Crystals that contain tantalum: formation energy, density and mean nearest-neighbour distance

In the table below, 19 crystals that contain tantalum are listed together with their formation energy, density and mean nearest-neighbour distance, which were calculated with SevenNet-0 using SevenNet. The values of the mean atomic mass follow directly from the chemical formula and are not calculated results. The calculations do not establish that every crystal listed can be made. Some are hypothetical and exist only on paper.

| crystal | formation energy (eV/atom) | density (g/cm³) | mean atomic mass (u) | mean nearest-neighbour distance (Å) |
|---|---|---|---|---|
| TaNbW2 (P4/mmm) | -0.170 | 15.595 | 160.38 | 2.8098 |
| TaNi3 (P6_3/mmc) | -0.391 | 12.098 | 89.26 | 2.5303 |
| TaCo5IrMo (Amm2) | -0.218 | 12.850 | 95.47 | 2.4942 |
| TaMoC2 (Imm2) | -0.175 | 11.249 | 75.23 | 2.2339 |
| TaVN2 (P3m1) | -0.957 | 9.371 | 64.98 | 2.0148 |
| Ta3In5 (Im-3m) | 0.282 | 11.224 | 139.62 | 2.9938 |
| ZrTaSi4 (C2/m) | -0.535 | 6.706 | 64.09 | 2.5436 |
| Na2TaNbSe6 (R3) | -0.729 | 5.112 | 79.37 | 2.5526 |
| HfTaCN (P4/mmm) | -1.202 | 13.938 | 96.36 | 2.2440 |
| TaV2Co6Ni3 (R-3m) | -0.210 | 9.844 | 67.71 | 2.4557 |
| TaNbP2 (Imm2) | -0.925 | 8.674 | 83.95 | 2.5272 |
| Ba2TaAlO6 (Fm-3m) | -3.029 | 7.340 | 57.86 | 2.1729 |
| Ta2Co (I4/mcm) | -0.284 | 14.919 | 140.28 | 2.5736 |
| HfTa2Nb2C5 (R3m) | -0.687 | 11.289 | 78.63 | 2.2470 |
| Ti3Ta4C7 (Cm) | -0.807 | 10.443 | 67.96 | 2.1843 |
| Ta6In5 (P6_3/mmc) | 0.190 | 12.217 | 150.89 | 2.8381 |
| TaWMoSi6 (Cm) | -0.460 | 8.266 | 69.92 | 2.6310 |
| TiTaCo3Ru3 (P-4m2) | -0.220 | 11.025 | 88.60 | 2.6282 |
| Ta3Nb2C5 (C2/m) | -0.602 | 11.559 | 78.87 | 2.2325 |

The mean nearest-neighbour distance ranges from 2.0148 Å for TaVN2 to 2.9938 Å for Ta3In5. Crystals with a larger mean nearest-neighbour distance mostly have a higher formation energy as well. Na2TaNbSe6 and TaMoC2 run against this tendency. Although Na2TaNbSe6 has the larger mean nearest-neighbour distance (2.5526 Å, compared with 2.2339 Å for TaMoC2), its formation energy of -0.729 eV/atom is lower than the -0.175 eV/atom of TaMoC2.